This update covers 13 point defects in crystals that contain tin, with the outward shift of the neighbours and maximum gap near the Fermi level of each calculated with r2SCAN in VASP 6.6.1.

| crystal | crystal structure | defect | mean outward shift of neighbours (Å) | max. gap near the Fermi level (eV) |
|---|---|---|---|---|
| Hf2GeSnO8 | Cmmm | Ge-on-Hf antisite, cell of 24 atoms | −0.108 | 2.4 |
| GeSn2Te2Se | P3m1 | Ge-on-Sn antisite (next to 6 Te), cell of 24 atoms | −0.065 | 0.5 |
| HfSn3O8 | Pmmm | O vacancy (site 1 of 4), cell of 23 atoms | −0.025 | 1.3 |
| Sn3Se2S4 | – | Se-on-Sn antisite (next to 5 S and 1 Se), sheet, cell of 27 atoms | −0.025 | 1.4 |
| SnSeS | Imma | S-on-Se antisite, cell of 24 atoms | −0.016 | 0.8 |
| Sn4Se3S5 | R3m | S-on-Se antisite, cell of 24 atoms | −0.013 | 1.0 |
| ZrTiPt2Sn2 | R3m | Pt-on-Zr antisite, cell of 24 atoms | 0.015 | 0.5 |
| Hf2Sn2SeS7 | Cm | Sn-on-Hf antisite, cell of 24 atoms | 0.021 | 0.7 |
| NaSnP | P6_3mc | Na vacancy, cell of 23 atoms | 0.040 | 0.9 |
| Si5SnC6 | Cm | C vacancy (site 5 of 6), cell of 23 atoms | 0.063 | 0.3 |
| Si2GeSnO8 | Pm | Ge-on-Si antisite (site 2 of 2), cell of 48 atoms | 0.075 | 3.1 |
| Si7Sn | P-43m | Sn-on-Si antisite (next to 4 Si), cell of 32 atoms | 0.177 | 0.4 |
| Si7SnC8 | Pm | Si vacancy (site 4 of 7), cell of 31 atoms | 0.254 | 1.3 |

Of the crystals in the table, the Ge-on-Si antisite in Si2GeSnO8 has the largest maximum gap near the Fermi level, at 3.1 eV, and the C vacancy in Si5SnC6 the smallest, at 0.3 eV. Put side by side, the outward shift of the neighbours and maximum gap near the Fermi level values show no clear pattern. If we take only the 3 crystals that contain oxygen, their mean maximum gap near the Fermi level is 2.3 eV, while the rest of the table averages 0.8 eV.